Here are 10 crystals of space group Fmmm, each with its Poisson's ratio, mean nearest-neighbour distance and transverse speed of sound. The numbers come from calculations with PBEsol, run in VASP.

```
crystal     Poisson's ratio  mean nearest-neighbour distance (Å)  transverse speed of sound (km/s)
LaCu2Si2               0.24                                 2.55                              3.41
BaAl4                  0.26                                 2.84                              3.01
CaPd2P2                0.32                                 2.47                              2.88
Cr2Pd3Pt3              0.31                                 2.72                              2.64
SrPd2As2               0.32                                 2.69                              2.21
Pd3PtS4                0.41                                 2.31                              1.79
Cs2Pd3S4               0.32                                 2.62                              1.39
Cs2Pd2PtS4             0.31                                 2.63                              1.32
Cs2AgAuO2              0.33                                 2.32                              1.23
Cs2Pt3S4               0.33                                 2.64                              1.19
```

As a rule, the transverse speed of sound is lower where the Poisson's ratio is higher. Compare CaPd2P2 with Cs2Pd2PtS4. The Poisson's ratio is 0.32 for CaPd2P2 and 0.31 for Cs2Pd2PtS4. The transverse speed of sound is 2.88 km/s for CaPd2P2 and 1.32 km/s for Cs2Pd2PtS4. So CaPd2P2 has the higher Poisson's ratio but the higher transverse speed of sound. The mean Poisson's ratio comes to 0.34 for the 4 crystals that contain sulfur. It comes to 0.30 for all the others.